## A table of band gap, electron affinity and ionisation energy for films that contain zinc

The table gives calculated band gap, electron affinity and ionisation energy for 10 films that contain zinc. The calculations were done in VASP at the PW91 level. All crystal structures come from an earlier relaxation with PBEsol.

\begin{tabular}{lrrrrr}
\hline
crystal & crystal structure & film & band gap (eV) & electron affinity (eV) & ionisation energy (eV) \\
\hline
TiZnO3(0001) & R-3 & 4.6 Å & 2.7 & 3.305 & 6.045 \\
ZnHgSeS(11-20) & P3m1 & 4.0 Å & 2.1 & 3.823 & 5.946 \\
ZnCdSeS(11-20) & R3m & 8.1 Å & 1.8 & 4.065 & 5.899 \\
ZnCdSe2(11-20) & P3m1 & 6.2 Å & 2.0 & 3.899 & 5.874 \\
ZnO(10-10) & wurtzite & 14.0 Å & 0.9 & 4.968 & 5.827 \\
MgZnTe2(11-20) & R3m & 4.4 Å & 2.6 & 3.061 & 5.684 \\
ZnCdTe2(110) & I-42d & 6.7 Å & 1.6 & 3.627 & 5.264 \\
Zn2HgTe2Se(11-20) & P3m1 & 8.6 Å & 1.3 & 3.939 & 5.232 \\
ZnTe(110) & zinc blende & 19.3 Å & 1.6 & 3.551 & 5.145 \\
HgZnTe2(11-20) & R3m & 8.9 Å & 1.1 & 3.964 & 5.093 \\
\hline
\end{tabular}

TiZnO3(0001) comes out with the largest band gap in the table, 2.7 eV, while ZnO(10-10) has the smallest, 0.9 eV. When we compare the band gap with the electron affinity, we see that a larger band gap usually comes with a smaller electron affinity. This does not hold for ZnCdSe2(11-20) and ZnTe(110), though: the band gap of ZnCdSe2(11-20) is larger (2.0 eV compared with 1.6 eV), yet its electron affinity is larger than that of ZnTe(110) (3.899 eV compared with 3.551 eV).